Calculated maximum atomic spin moment, maximum shift of a host atom, outward shift of the neighbours and maximum gap near the Fermi level of silicon vacancies

In the table, 9 silicon vacancies are listed together with their maximum atomic spin moment, maximum shift of a host atom, outward shift of the neighbours and maximum gap near the Fermi level, obtained from r2SCAN calculations performed in the unnamed code.

\begin{tabular}{lrrrrrr}
\hline
crystal & crystal structure & defect & max. spin moment of an atom (μB) & max. shift of a host atom (Å) & mean outward shift of neighbours (Å) & max. gap near the Fermi level (eV) \\
\hline
SiO2 & P6\_322 & Si vacancy, cell of 35 atoms & 0.710 & 0.1 & 0.067 & 4.10 \\
Si3N4 & P6\_3/m & Si vacancy, cell of 41 atoms & 0.679 & 0.2 & 0.125 & 3.83 \\
Si2GeN4 & P1 & Si vacancy (site 8 of 8), cell of 27 atoms & 0.650 & 0.3 & 0.097 & 2.24 \\
Ge2SiN4 & Cc & Si vacancy, cell of 27 atoms & 0.566 & 0.2 & 0.147 & 1.54 \\
Si3GeO8 & P2/m & Si vacancy (site 1 of 2), cell of 47 atoms & 0.484 & 0.2 & 0.122 & 4.49 \\
MgZnSiO4 & Imma & Si vacancy, cell of 27 atoms & 0.416 & 0.3 & 0.313 & 2.82 \\
SiC & R3m & Si vacancy (site 2 of 5), cell of 69 atoms & 0.385 & 0.2 & 0.172 & 0.78 \\
Si3SnC4 & P3m1 & Si vacancy (site 2 of 3), −1.5\% biaxial strain in the (0001) plane, cell of 31 atoms & 0.011 & 0.4 & 0.227 & 0.59 \\
Si2SnC3 & Cm & Si vacancy (site 1 of 4), cell of 23 atoms & 0.000 & 0.9 & 0.429 & 1.32 \\
\hline
\end{tabular}

When the crystals are compared in pairs, the one with the larger outward shift of the neighbours usually has the smaller maximum atomic spin moment. A counterexample is the Si vacancy in Si3N4, whose outward shift of the neighbours (0.125 Å) is larger than that of the Si vacancy in Si2GeN4 (0.097 Å) but whose maximum atomic spin moment (0.679 μB) is larger than the value for the Si vacancy in Si2GeN4 (0.650 μB). The smallest maximum atomic spin moment was calculated for the Si vacancy in Si2SnC3, 0.000 μB, whereas the Si vacancy in SiO2 reaches the largest maximum atomic spin moment in the set, 0.710 μB.